Calculated gap between filled and empty levels, defect formation energy and outward shift of the neighbours of point defects in crystals that contain selenium

Each of the 8 point defects in crystals that contain selenium in the table was calculated with LDA using the unnamed plane-wave code, and the columns give their gap between filled and empty levels, defect formation energy and outward shift of the neighbours.

```
crystal       crystal structure                                                    defect  gap between filled and empty levels (eV)  defect formation energy (eV)  mean outward shift of neighbours (Å)
ZnCu2GeSe4                  I-4                       Cu-on-Ge antisite, cell of 32 atoms                                      0.00                          0.76                                 -0.07
GeSnSeS3                   C2/m       S vacancy (next to 2 Ge and 1 Sn), cell of 23 atoms                                      0.28                          1.09                                  0.10
SnPbSeS                       –                Sn-on-Pb antisite, sheet, cell of 36 atoms                                      1.08                          0.05                                 -0.04
AlGaCu2Se4                  I-4                              Al vacancy, cell of 39 atoms                                      0.00                          3.16                                 -0.19
In4SeS5                      C2          Se-on-S antisite (site 3 of 3), cell of 40 atoms                                      0.18                          0.39                                  0.07
Bi3Sb3Te5Se4                  –  Se-on-Te antisite (site 5 of 5), sheet, cell of 30 atoms                                      0.60                         -0.23                                 -0.02
Mg3Cd5Te6Se2                R3m         Mg-on-Cd antisite (site 2 of 5), cell of 48 atoms                                      0.63                         -0.96                                 -0.02
Hg8Te2Se3S3                P3m1          Se-on-S antisite (site 1 of 3), cell of 48 atoms                                      0.00                          0.06                                  0.09
```

On the whole, the gap between filled and empty levels is smaller where the defect formation energy is higher. The S vacancy in GeSnSeS3 and the Se-on-S antisite in Hg8Te2Se3S3 go against this trend. The S vacancy in GeSnSeS3 has the higher defect formation energy of the two (1.09 eV against 0.06 eV), yet its gap between filled and empty levels, 0.28 eV, is larger than that of the Se-on-S antisite in Hg8Te2Se3S3, 0.00 eV. We treat the defects as neutral and give their energies for the exchange of atoms with the pure elements.